Lattice parameter a, Debye temperature and bulk modulus in crystals of space group Pmm2 that contain nitrogen

The lattice parameter a, Debye temperature and bulk modulus of 11 crystals of space group Pmm2 that contain nitrogen were calculated with SevenNet-0, using SevenNet, and are collected in the table.

| crystal | a (Å) | elastic Debye temperature (K) | bulk modulus (GPa) |
|---|---|---|---|
| CrMoN2 | 2.74 | 556.39 | 342 |
| HfMoN2 | 2.86 | 470.69 | 338 |
| ZrMoN2 | 2.88 | 550.65 | 312 |
| Ti2TaNbN4 | 2.97 | 557.76 | 311 |
| NbVN2 | 2.81 | 600.91 | 305 |
| Zr2TaNbN4 | 3.11 | 500.27 | 303 |
| ZrHfMo2N4 | 3.09 | 459.69 | 301 |
| NbMoN2 | 2.89 | 558.07 | 284 |
| WMoSiN | 2.88 | 322.46 | 263 |
| Sc7GaN8 | 3.43 | 512.49 | 145 |
| GaIn7N8 | 3.53 | 373.42 | 118 |

With 342 GPa, CrMoN2 shows the highest bulk modulus of the crystals listed, whereas GaIn7N8 shows the lowest bulk modulus, 118 GPa. Crystals with a higher bulk modulus tend to have a smaller lattice parameter a. Zr2TaNbN4 and WMoSiN run counter to this trend. The bulk modulus is 303 GPa for Zr2TaNbN4 and 263 GPa for WMoSiN, whereas the lattice parameter a is 3.11 Å and 2.88 Å, so that the lattice parameter a of Zr2TaNbN4 is larger despite its higher bulk modulus.